## Reading a table of crystals of three elements: mean nearest-neighbour distance, density and formation energy

Consider the following 16 crystals of three elements. Their mean nearest-neighbour distance, density and formation energy were calculated using CP2K 2026.2 at the LDA level, and the results are given in the table. The mean atomic mass listed here is fixed by the formula and is not part of the computed data.

```
crystal    structure  mean nearest-neighbour distance (Å)  mean atomic mass (u)  density (g/cm³)  formation energy (eV/atom)
LaAsI6            R3                               2.8896                121.90            5.109                       −1.24
Ga2Ge2Te5      P-3m1                               2.7932                102.52            6.590                       −0.13
GeBi2Se4        R-3m                               2.7738                115.21            7.872                       −0.08
Sn5S4O        I4/mmm                               2.6530                 73.78            5.677                       −0.51
MgZnSe2        Fd-3m                               2.6499                 61.91            5.389                       −0.78
Cd5Se2S3         R3m                               2.5326                 81.62            5.288                       −0.61
CoCuSb4         Fdd2                               2.5104                101.59            8.037                       −0.03
GaAgSe2        I-42d                               2.4536                 83.88            5.859                       −0.41
Al8Se7S           Pm                               2.4072                 50.04            3.520                       −0.75
Ga4As3P         Pmm2                               2.3889                 66.83            5.150                       −0.35
Cs2HgO2       I4/mmm                               2.3082                 99.68            6.284                       −1.19
Cu2GeS3           Cm                               2.2142                 49.32            4.630                       −0.40
CdTiO3           R-3                               1.9342                 41.65            6.039                       −2.55
ScAl3N4        P-43m                               1.9156                 22.74            3.411                       −1.74
Ge2SnO6         C222                               1.7293                 40.00            3.831                       −1.65
ScBN2           Amm2                               1.5950                 20.95            3.764                       −1.21
```

- Crystals with a higher mean atomic mass tend, on the whole, to have a larger mean nearest-neighbour distance as well.
- This does not hold for every pair. Although the mean atomic mass of Cs2HgO2 (99.68 u) is higher than that of MgZnSe2 (61.91 u), the mean nearest-neighbour distance of Cs2HgO2 is smaller: 2.3082 Å against 2.6499 Å.
- The mean nearest-neighbour distance is largest for LaAsI6 (2.8896 Å) and smallest for ScBN2 (1.5950 Å).

Volumes calculated with LDA tend to be slightly too small, and the densities correspondingly slightly too large.